The table lists the electron affinity, band gap, ionisation energy and surface energy of 16 films that contain nitrogen. All values were calculated with PBE in GPAW.

```
crystal,crystal structure,film,electron affinity (eV),band gap (eV),ionisation energy (eV),surface energy (J/m²)
InBPN(11-20),R3m,10.2 Å,4.451,0.3,4.715,0.821
YN(001),rock salt,7.4 Å,2.800,0.4,3.166,1.009
InN(11-20),wurtzite,5.4 Å,4.822,0.4,5.195,1.310
In2PN(11-20),P3m1,5.8 Å,4.615,0.6,5.176,0.538
Sc2AlN3(010),Immm,8.9 Å,3.140,0.7,3.831,1.016
YScInN3(11-20),P3m1,8.4 Å,2.836,0.8,3.588,1.977
CsLaNF(11-20),R3m,3.9 Å,1.235,1.0,2.192,0.370
NbNO(110),I4_1md,4.2 Å,4.489,1.1,5.545,1.476
Sc4InN5(010),Immm,4.6 Å,2.789,1.1,3.866,1.004
Ta3N5(001),Cmcm,10.3 Å,3.582,1.2,4.809,1.640
In3SbAsN(11-20),P3m1,4.2 Å,3.866,1.3,5.122,0.141
Si2GeN4(001),P2_1/m,13.6 Å,4.414,1.5,5.874,2.106
BaSiN2(001),Cmce,7.7 Å,1.348,1.6,2.984,1.244
NaNO2(010),Imm2,13.7 Å,4.324,1.9,6.266,0.306
GaAlN2(11-20),P3m1,7.9 Å,3.649,2.1,5.707,2.078
ZrWN2O2(010),Pc,5.1 Å,5.007,2.2,7.235,0.242
```

The electron affinity is largest for ZrWN2O2(010), 5.007 eV, and smallest for CsLaNF(11-20), 1.235 eV. In most cases a higher ionisation energy goes with a larger electron affinity. This is a tendency, not a law.

An exception: NaNO2(010) has a higher ionisation energy than InN(11-20) (6.266 eV against 5.195 eV). Its electron affinity is smaller all the same (4.324 eV against 4.822 eV). GaAlN2(11-20) and InBPN(11-20) form a further exception. With 5.707 eV, GaAlN2(11-20) has a higher ionisation energy than InBPN(11-20) with 4.715 eV. But the electron affinity of GaAlN2(11-20) is smaller: 3.649 eV for GaAlN2(11-20), 4.451 eV for InBPN(11-20). Of the crystals listed, 3 contain oxygen. Mean electron affinity: 4.607 eV. Mean for the remainder: 3.350 eV.